Overview of band gaps for crystals of 5 elements

I've put the band gaps of 8 crystals of 5 elements into the table below. The figures come from r2SCAN calculations run in Quantum ESPRESSO. These calculations start from structures relaxed earlier with PBE. Unlike the other values, the mean atomic mass does not depend on the calculations, only on the formula.

| crystal | structure | band gap (eV) | mean atomic mass (u) |
|---|---|---|---|
| SrLi2MgP2O8 | P-3 | 6.327 | 22.55 |
| RbK2Cr2AgO8 | P-3m1 | 2.626 | 35.97 |
| Cs2KScV2O8 | P3m1 | 3.539 | 41.41 |
| KSrLaWO6 | F-43m | 2.622 | 54.55 |
| SrLaTaZnO6 | F-43m | 3.707 | 56.89 |
| Ba4ZrHf2TiO12 | I4mm | 3.119 | 61.87 |
| ZrHfNbNiSi4 | Pm | 0.000 | 66.71 |
| ZrHfTi3W3Si8 | Pmm2 | 0.000 | 74.34 |

Averaged over the 3 crystals that contain zirconium, the band gap is 1.040 eV. For the others it is 3.764 eV. On the whole, crystals with a higher mean atomic mass have a smaller band gap, though not without exceptions. SrLaTaZnO6 goes against this: its mean atomic mass is higher than that of RbK2Cr2AgO8 (56.89 u against 35.97 u), yet its band gap is larger (3.707 eV against 2.626 eV). The same happens with Ba4ZrHf2TiO12 and KSrLaWO6. Ba4ZrHf2TiO12 has the higher mean atomic mass, at 61.87 u compared with 54.55 u, and yet its band gap is larger, at 3.119 eV compared with 2.622 eV for KSrLaWO6.